The table lists 13 crystals that contain selenium with their density and bulk modulus. All values were calculated with PET-OMat-S+D3(BJ) in UPET.

| crystal | structure | density (g/cm³) | bulk modulus (GPa) |
|---|---|---|---|
| SeS5 | C2 | 2.82 | 16.17 |
| Al2Ga4Se3S3 | Cm | 4.01 | 32.04 |
| MgZnSe2 | R3m | 4.24 | 54.69 |
| SrMgSe2 | R-3m | 4.54 | 54.24 |
| Ga8Te2Se3S3 | Cm | 4.79 | 29.17 |
| ZnAlCuSe3 | Cm | 4.99 | 67.69 |
| Ga5InSe6 | Cm | 5.13 | 30.36 |
| AsPTeSe2 | Cm | 5.53 | 35.30 |
| BiSbSe2S | Cm | 6.50 | 35.11 |
| PtSnSe2S2 | Pm | 7.02 | 51.98 |
| In4Bi2Te8Se | Cm | 7.13 | 35.58 |
| Bi4AsTeSe3Br | Cm | 7.55 | 28.06 |
| WMoTeSe3 | Pmn2_1 | 8.46 | 56.80 |

No clear link between the bulk modulus and the density appears in these results. The mean bulk modulus is 30.52 GPa for the 3 crystals that contain gallium, and 43.56 GPa for the others.